The table holds 13 crystals that contain hafnium. It lists their density and volume per atom. The unnamed code was used to compute these with r2SCAN+D3(BJ). The column for mean atomic mass needs no calculation. It follows directly from the formula.

```
crystal            mean atomic mass (u)  density (g/cm³)  volume per atom (Å³)
HfSnSeS3 (C2/m)                   78.73             5.50                 23.76
Hf3SnS8 (P-3m1)                   75.89             5.56                 22.67
ZrHf2PtS8 (P-1)                   74.98             5.76                 21.60
HfSnSe2S2 (P3m1)                  86.54             5.94                 24.21
Zr3HfO8 (Pmm2)                    48.35             6.32                 12.71
ZrHf3Te4Se3S (Cm)                117.17             6.94                 28.05
HfTiSi (R3m)                      84.81             7.51                 18.74
SrHfO3 (P4/mbm)                   62.82             7.67                 13.60
BaSrHf2O6 (Cmmm)                  67.79             7.98                 14.11
ZrHf2TiN2 (Amm2)                  87.35             9.92                 14.62
Hf3Te2 (I4/mmm)                  158.13            10.67                 24.62
HfO2 (fluorite)                   70.16            10.87                 10.72
HfCd (P4/nmm)                    145.45            11.54                 20.92
```

The mean atomic mass mostly grows with the volume per atom. A few crystals may break this pattern. An exception: Hf3SnS8 has a volume per atom of 22.67 Å³, above the 14.62 Å³ of ZrHf2TiN2. Its mean atomic mass, 75.89 u, is lower than the 87.35 u of ZrHf2TiN2.

HfSnSeS3 and HfCd likewise go against the tendency. The volume per atom of HfSnSeS3 (23.76 Å³) is larger than that of HfCd (20.92 Å³). Even so, the mean atomic mass of HfSnSeS3 (78.73 u) is lower than that of HfCd (145.45 u). Split the table by whether the crystals contain oxygen. The 4 that do have a mean volume per atom of 12.79 Å³. The rest have 22.13 Å³.